Calculated elastic constant C44, bulk modulus and density of states near the Fermi level of crystals of two elements

Calculated values of elastic constant C44, bulk modulus and density of states near the Fermi level are given for 15 crystals of two elements. All calculations were carried out in VASP 6.6.1 at the PBEsol level.

| crystal | C44 (GPa) | bulk modulus (GPa) | DOS within 0.2 eV of the Fermi level (states/eV per atom) |
|---|---|---|---|
| LaIn (CsCl type) | 41.00 | 54 | 0.585 |
| LaAu (CsCl type) | 20.62 | 76 | 0.917 |
| LiAg7 (Fm-3m) | 55.04 | 102 | 0.293 |
| WPb2 (P6_222) | 37.02 | 109 | 0.627 |
| Al2Pt (P4/mmm) | 57.21 | 134 | 0.419 |
| TiCu (P4/nmm) | 95.51 | 146 | 0.598 |
| Ti3Au (Cu3Au type) | 28.58 | 147 | 1.574 |
| NiAs (NiAs type) | 65.07 | 155 | 0.560 |
| NbZn (P4/mmm) | 130.88 | 162 | 0.477 |
| AlNi (P4/mmm) | 127.61 | 173 | 0.408 |
| MoGe2 (I4/mmm) | 153.23 | 180 | 0.235 |
| CuPd3 (I4/mmm) | 87.55 | 194 | 1.263 |
| Ta2Si (I4/mcm) | 135.56 | 229 | 0.557 |
| Co4N (Pm-3m) | 88.16 | 252 | 1.329 |
| FeCo (WC type) | 119.19 | 307 | 1.738 |

- Of the crystals listed, MoGe2 has the highest elastic constant C44, 153.23 GPa, and LaAu has the lowest elastic constant C44, 20.62 GPa.
- When the crystals are compared in pairs, the one with the higher bulk modulus usually also has the higher elastic constant C44.
- A counterexample is Co4N, whose bulk modulus (252 GPa) is higher than that of NbZn (162 GPa) but whose elastic constant C44 (88.16 GPa) is lower than the value for NbZn (130.88 GPa).